Listed below are 6 crystals with the half-Heusler structure with their band gap, density and lattice parameter a, as computed with optB88-vdW in VASP.

\begin{tabular}{lrrr}
\hline
crystal & band gap (eV) & density (g/cm³) & a (Å) \\
\hline
ZrPtSi & 1.326 & 9.026 & 6.14 \\
HfPtSi & 1.273 & 11.738 & 6.10 \\
TiCoSb & 1.035 & 7.440 & 5.89 \\
TiPtSi & 0.899 & 8.760 & 5.90 \\
NbNiSi & 0.000 & 6.538 & 5.67 \\
HfAlPd & 0.000 & 8.715 & 6.19 \\
\hline
\end{tabular}

The highest and lowest values of the density are those of HfPtSi (11.738 g/cm³) and NbNiSi (6.538 g/cm³). Crystals with a higher density generally have a larger band gap as well. HfPtSi departs from this tendency: its density is higher than that of ZrPtSi (11.738 g/cm³ against 9.026 g/cm³), yet its band gap is smaller (1.273 eV against 1.326 eV).